Using VASP with PBEsol, I calculated the effective electron mass and volume per atom of 13 crystals of three elements, and these are the values. The mean atomic mass is taken from the formula and is not an output of the calculations.

```
crystal           electron mass (mₑ)  mean atomic mass (u)  volume per atom (Å³)
Rb6Te2Se (Immm)                  0.3                    94                  47.3
ZnIn2Te4 (I-4)                   0.1                   115                  32.8
Y2CdSe4 (spinel)                 0.1                    87                  28.0
MgZnCl4 (Pc)                     0.5                    39                  26.9
Sn2CN4 (Aea2)                    0.6                    44                  19.0
SrZn4S5 (R-3m)                   0.2                    51                  17.7
YAgF4 (R-3m)                     0.6                    45                  14.4
Li8SO3 (P-42m)                   0.5                    11                  14.0
AuReO4 (I4_1/a)                  0.5                    75                  13.6
ScSbO3 (R-3)                     0.7                    43                  13.2
Mg2AsN3 (Cmc2_1)                 0.3                    28                  12.1
MnCr2O4 (spinel)                 1.2                    32                  10.5
Li8GeO6 (P6_3cm)                 0.6                    15                   9.3
```

The volume per atom and the mean atomic mass tend to go together: a larger volume per atom mostly comes with a higher mean atomic mass. MgZnCl4 and AuReO4 go against this. MgZnCl4 has the larger volume per atom of the two (26.9 Å³ against 13.6 Å³), but its mean atomic mass of 39 u is lower than the 75 u of AuReO4. Li8SO3 and MnCr2O4 are a further exception: Li8SO3 has the larger volume per atom (14.0 Å³ against 10.5 Å³), yet its mean atomic mass is lower than that of MnCr2O4 (11 u against 32 u). The mean volume per atom is 12.1 Å³ for the 5 crystals that contain oxygen and 24.8 Å³ for the remaining ones. At the top of the range in volume per atom is Rb6Te2Se with 47.3 Å³, at the bottom Li8GeO6 with 9.3 Å³.